The following density, formation energy and mean nearest-neighbour distance of 9 crystals that contain aluminium were calculated with UPET at the PET-OMat-S level. The formula alone fixes the mean atomic mass, so this column is not a computed result.

```
crystal     structure  density (g/cm³)  mean atomic mass (u)  formation energy (eV/atom)  mean nearest-neighbour distance (Å)
AlFeNiRu        F-43m             7.96                 60.65                     -0.3046                                2.542
Al3CuAg3Pt       P4mm             8.71                 82.90                     -0.1918                                2.684
Gd3AlC          Pm-3m             7.05                102.15                     -0.3762                                2.672
Al4NiPtIr2         Pm            11.11                 93.27                     -0.8024                                2.520
HfAl             Cmcm             8.96                102.74                     -0.3917                                2.761
AlGa2In2P5        R3m             3.97                 55.09                     -0.3555                                2.416
Al2CoIr        I4/mmm             9.90                 76.28                     -0.7773                                2.549
AlGa3P2N2        Cmm2             4.30                 40.76                     -0.3802                                2.091
Al3AsPN          Imm2             3.19                 33.47                     -0.5903                                2.198
```

- In general, the mean nearest-neighbour distance is larger where the mean atomic mass is higher.
- Compare Al4NiPtIr2 with Al2CoIr: the mean atomic mass is 93.27 u against 76.28 u, while the mean nearest-neighbour distance is 2.520 Å against 2.549 Å, so the mean nearest-neighbour distance of Al4NiPtIr2 is smaller despite its higher mean atomic mass.
- HfAl has the largest mean nearest-neighbour distance in the table (2.761 Å), and AlGa3P2N2 has the smallest mean nearest-neighbour distance (2.091 Å).